Calculated mean nearest-neighbour distance and density of crystals of space group C2/m

The mean nearest-neighbour distance and density of 16 crystals of space group C2/m were calculated with PBEsol, using VASP 6.6.1, and are collected in the table. The mean atomic mass column is obtained from the formula, not from the calculations.

| crystal | mean atomic mass (u) | mean nearest-neighbour distance (Å) | density (g/cm³) |
|---|---|---|---|
| TiSiO4 | 23 | 1.813 | 3.88 |
| Mg2CdC3N6 | 23 | 1.487 | 3.37 |
| Li3VCo2O6 | 24 | 1.963 | 4.84 |
| Ti4CN3 | 31 | 2.106 | 5.39 |
| MnCr2O4 | 32 | 1.972 | 5.12 |
| Mg2ZnCdO4 | 36 | 2.107 | 5.79 |
| WMoB8 | 37 | 1.865 | 7.21 |
| Co2NiPdSi8 | 42 | 2.303 | 5.27 |
| ScTaO4 | 48 | 1.937 | 5.89 |
| AlIn3N4 | 53 | 2.158 | 7.66 |
| ScFeBi2O6 | 61 | 2.003 | 8.06 |
| Ba4Mg2P3Cl3 | 66 | 2.763 | 3.54 |
| Se | 79 | 2.665 | 6.00 |
| RhRu5 | 101 | 2.638 | 12.57 |
| Hg2Pd3PtTe6 | 140 | 2.659 | 9.70 |
| Ta5Ag3 | 154 | 2.689 | 14.72 |

There is a general tendency for the density to increase with the mean atomic mass. The tendency does not hold for Ba4Mg2P3Cl3 and Mg2ZnCdO4. Although Ba4Mg2P3Cl3 has the higher mean atomic mass of the two (66 u, 36 u), its density of 3.54 g/cm³ is lower than the 5.79 g/cm³ of Mg2ZnCdO4. Why is Ba4Mg2P3Cl3 less dense than Mg2ZnCdO4 when its atoms are heavier? They take up more room, 31.166 Å³ per atom compared with 10.415 Å³. The mean density is 4.23 g/cm³ over the 3 crystals that contain magnesium and 7.41 g/cm³ over the remainder.